Consider the following 11 point defects in crystals that contain tin. Their outward shift of the neighbours and maximum shift of a host atom were calculated using MACE at the MACE-MPA-0+D3(BJ) level, and the results are given in the table.

```
crystal      crystal structure                                               defect  mean outward shift of neighbours (Å)  max. shift of a host atom (Å)
HfSnS4                    P3m1                         Hf vacancy, cell of 23 atoms                                 0.043                          1.012
Sn2Se3S                   P3m1          Sn vacancy (next to 6 Se), cell of 23 atoms                                -0.040                          0.963
SnSiO4                    Cmmm            O vacancy (4-fold site), cell of 23 atoms                                -0.234                          0.876
MgSn5O6                     Cm           Sn vacancy (site 5 of 5), cell of 35 atoms                                 0.294                          0.510
Si2Ge3SnN8                  Pm            N vacancy (site 4 of 8), cell of 27 atoms                                -0.099                          0.405
SiSnC2                    P3m1           C vacancy (next to 4 Si), cell of 31 atoms                                -0.050                          0.259
MgCdSn2O6                   R3                         Mg vacancy, cell of 39 atoms                                 0.082                          0.166
Zr3Sn3N8                  R-3m  N vacancy (next to 3 Sn and 1 Zr), cell of 27 atoms                                -0.082                          0.142
GeSnO4                 P-42_1m                         Ge vacancy, cell of 23 atoms                                 0.062                          0.114
Ti2Sn3Se4S6               P3m1     Se-on-S antisite (site 4 of 6), cell of 45 atoms                                 0.058                          0.082
Sn2SeS3                     Cm     S-on-Se antisite (site 2 of 2), cell of 24 atoms                                -0.030                          0.060
```

No crystal in the table exceeds the outward shift of the neighbours of the Sn vacancy in MgSn5O6, which is 0.294 Å, and none falls below that of the O vacancy in SnSiO4, which is -0.234 Å. The outward shift of the neighbours does not follow the maximum shift of a host atom in any obvious way here.